The table lists the calculated density and bulk modulus of 18 crystals that contain nitrogen, obtained at the MACE-MPA-0 level with MACE.

| crystal | density (g/cm³) | bulk modulus (GPa) |
|---|---|---|
| ZrSiN2 (P4/mmm) | 5.4 | 237.7 |
| Si3Sn3N8 (Cc) | 4.8 | 138.7 |
| Zr3Hf3C2N2 (R32) | 9.8 | 210.4 |
| HfTi4Nb2N7 (R3m) | 7.6 | 270.5 |
| Nb4VN5 (I4/mmm) | 7.7 | 269.4 |
| WN (NiAs type) | 16.5 | 513.7 |
| SiGe4SnN8 (Pm) | 5.0 | 154.5 |
| Ta2W2CN3 (P3m1) | 15.6 | 350.1 |
| HfWMo2N4 (P3m1) | 12.0 | 341.0 |
| Al2In2Sb3N (Cmm2) | 5.2 | 53.7 |
| Zr2HfN3 (P2_1/m) | 9.3 | 257.4 |
| HgSiSbN (P3m1) | 6.9 | 63.7 |
| Zr4VCr2N7 (C2/m) | 6.7 | 211.9 |
| NbVN2 (Cm) | 7.2 | 315.7 |
| Cr8CN3 (C222) | 6.8 | 217.3 |
| TiAlN2 (Pmmn) | 4.7 | 247.4 |
| LuSc2InN4 (P2/m) | 7.4 | 183.9 |
| Al2B2PN3 (Pm) | 3.1 | 156.4 |

The bulk modulus and the density tended to go up together in this table. A counterexample came from TiAlN2 and HgSiSbN: with 247.4 GPa the bulk modulus of TiAlN2 was higher than the 63.7 GPa of HgSiSbN, but its density of 4.7 g/cm³ was lower than 6.9 g/cm³.